Sheets that contain fluorine: band gap and mean nearest-neighbour distance

This entry holds the band gap and mean nearest-neighbour distance of 15 sheets that contain fluorine, as calculated with PBE in VASP.

| crystal | band gap (eV) | mean nearest-neighbour distance (Å) |
|---|---|---|
| InBiPF | 0.771 | 2.5638 |
| YF | 0.000 | 2.3799 |
| LiF2 | 0.000 | 1.9841 |
| TiSnF8 | 3.895 | 1.8914 |
| SnPbF8 | 2.539 | 1.9954 |
| Y2ClF | 0.000 | 2.4448 |
| NiF2 | 1.493 | 2.0400 |
| ZrSnF6 | 4.915 | 2.0828 |
| TlF | 3.620 | 2.4784 |
| InF2 | 0.000 | 2.3493 |
| CdF2 | 3.826 | 2.2868 |
| ZnCdF4 | 3.877 | 2.1156 |
| AgF2 | 0.000 | 2.0995 |
| Zn2NF | 0.000 | 1.9889 |
| CuAuO4F2 | 1.102 | 1.6329 |

Of all entries, InBiPF shows the largest mean nearest-neighbour distance (2.5638 Å) and CuAuO4F2 the smallest (1.6329 Å). In this table I see no clear relation between band gap and mean nearest-neighbour distance.